The table lists the volume per atom, density and formation energy of 10 crystals that contain zirconium. All values were calculated with PBEsol in VASP.

```
crystal      structure  volume per atom (Å³)  density (g/cm³)  formation energy (eV/atom)
Zr4Co4Bi3Sb      P-43m                  19.0              9.8                       −0.58
LaZrAl8           C2/m                  19.4              3.8                       −0.19
ZrTi3O8           P2/m                  10.9              4.6                       −3.20
Zr6NiGe2         P-62m                  19.1              7.3                       −0.62
ZrV2C3            Immm                  10.1              6.3                       −0.52
ZrMoO5            I4mm                  19.3              3.3                       −2.49
ZrHf2SiO8          R3m                  10.0              8.4                       −3.10
KNaZrN2          P-4m2                  19.4              3.1                       −0.48
Ba3Zr3Sn2C2      P-4m2                  25.1              6.3                        0.00
ZrHf6InN8        Fm-3m                  11.5             12.5                       −1.62
```

A trend links the two properties. When the formation energy is higher, the volume per atom is usually larger as well. An exception is ZrV2C3. Its formation energy of −0.52 eV/atom is higher than the −2.49 eV/atom of ZrMoO5. Its volume per atom of 10.1 Å³ is smaller than the 19.3 Å³ of ZrMoO5. Ba3Zr3Sn2C2 has the largest volume per atom, 25.1 Å³. ZrHf2SiO8 has the smallest volume per atom, 10.0 Å³.